**Table of formation energy, mean nearest-neighbour distance and maximum atomic spin moment for crystals of space group Cmcm that contain nickel**

The table below gives the formation energy, mean nearest-neighbour distance and maximum atomic spin moment of 7 crystals of space group Cmcm that contain nickel. I calculated all values with PBEsol in VASP.

<table>
<tr><th>crystal</th><th>formation energy (eV/atom)</th><th>mean nearest-neighbour distance (Å)</th><th>max. spin moment of an atom (μB)</th></tr>
<tr><td>Fe2Ni</td><td>0.023</td><td>2.44</td><td>2.439</td></tr>
<tr><td>NaNiF3</td><td>−2.105</td><td>2.05</td><td>1.666</td></tr>
<tr><td>Ni4O5</td><td>−0.760</td><td>1.91</td><td>0.503</td></tr>
<tr><td>CrNiO4</td><td>−1.476</td><td>1.70</td><td>1.381</td></tr>
<tr><td>Fe3NiB2</td><td>−0.342</td><td>2.11</td><td>1.805</td></tr>
<tr><td>FeNi2</td><td>−0.056</td><td>2.44</td><td>2.637</td></tr>
<tr><td>FeNi6Pt</td><td>−0.061</td><td>2.47</td><td>2.866</td></tr>
</table>

The mean nearest-neighbour distance is largest for FeNi6Pt and smallest for CrNiO4, with values of 2.47 Å and 1.70 Å. A larger mean nearest-neighbour distance usually goes together with a larger maximum atomic spin moment in this table. Ni4O5 does not fit this tendency: its mean nearest-neighbour distance is larger than that of CrNiO4 (1.91 Å against 1.70 Å), yet its maximum atomic spin moment is smaller (0.503 μB against 1.381 μB).